Overview of the calculated mean nearest-neighbour distance, elastic constant C44 and elastic constant C13 of crystals of space group R-3m

Calculations with GFN1-xTB in tblite 0.8.0 were carried out for 11 crystals of space group R-3m. The resulting mean nearest-neighbour distance, elastic constant C44 and elastic constant C13 are summarized in the table.

```
crystal   mean nearest-neighbour distance (Å)  C44 (GPa)  C13 (GPa)
TiSi5N8                                1.8351        151        137
ZrTi4N5                                2.0942        115        147
CuAg3Cl4                               2.7014         24         69
HfTi4N5                                2.0973        108        146
Ti5C2N3                                2.0764        110        165
SiC4                                   1.6203        214        166
CuAg3Br4                               2.8472         18         55
CuAg3I4                                3.0039         24         53
ZnPb3Se4                               2.9043         20         64
AlP                                    2.3956         26         36
Ag2ICl                                 2.9006         18         49
```

The largest mean nearest-neighbour distance in the table is found for CuAg3I4 (3.0039 Å), and the smallest mean nearest-neighbour distance for SiC4 (1.6203 Å). In most cases, the mean nearest-neighbour distance is smaller where the elastic constant C44 is higher. The tendency does not hold for CuAg3I4 and CuAg3Br4. With an elastic constant C44 of 24 GPa, CuAg3I4 exceeds CuAg3Br4 (18 GPa), but its mean nearest-neighbour distance, 3.0039 Å, is larger than that of CuAg3Br4, 2.8472 Å. In the sequence CuAg3Cl4 2.7014 Å, CuAg3Br4 2.8472 Å, CuAg3I4 3.0039 Å, only one element changes, moving down its group, and the mean nearest-neighbour distance increases throughout.